Calculated band gap, mean nearest-neighbour distance and density of crystals of space group I-42d

This table covers 10 crystals of space group I-42d. Their band gap, mean nearest-neighbour distance and density were calculated with PBE using VASP 6.6.1. Only the formula is needed for the mean atomic mass, which is therefore not a result of the calculations.

| crystal | band gap (eV) | mean nearest-neighbour distance (Å) | density (g/cm³) | mean atomic mass (u) |
|---|---|---|---|---|
| La4PbSb2 | 0.0 | 3.24 | 7.1 | 143.77 |
| CdBi2S4 | 1.1 | 2.63 | 5.8 | 94.09 |
| ZnGeSb2 | 0.0 | 2.67 | 5.4 | 95.38 |
| MnCdTe2 | 0.4 | 2.77 | 5.2 | 105.64 |
| CdZnS2 | 1.4 | 2.42 | 4.4 | 60.48 |
| MgSiSb2 | 0.8 | 2.67 | 4.0 | 73.98 |
| SiSe2 | 2.4 | 2.31 | 3.8 | 62.01 |
| KInSe2 | 1.4 | 2.79 | 3.8 | 77.97 |
| SnS2 | 1.9 | 2.43 | 3.3 | 60.94 |
| LiBO2 | 7.3 | 1.61 | 2.8 | 12.44 |

Among the 3 crystals that contain antimony, the band gap averages 0.3 eV. The remaining crystals average 2.3 eV. In most cases, a crystal whose band gap is larger has a lower mean atomic mass. Against the trend, SiSe2 combines a larger band gap than CdZnS2 (2.4 eV versus 1.4 eV) with a higher mean atomic mass (62.01 u versus 60.48 u).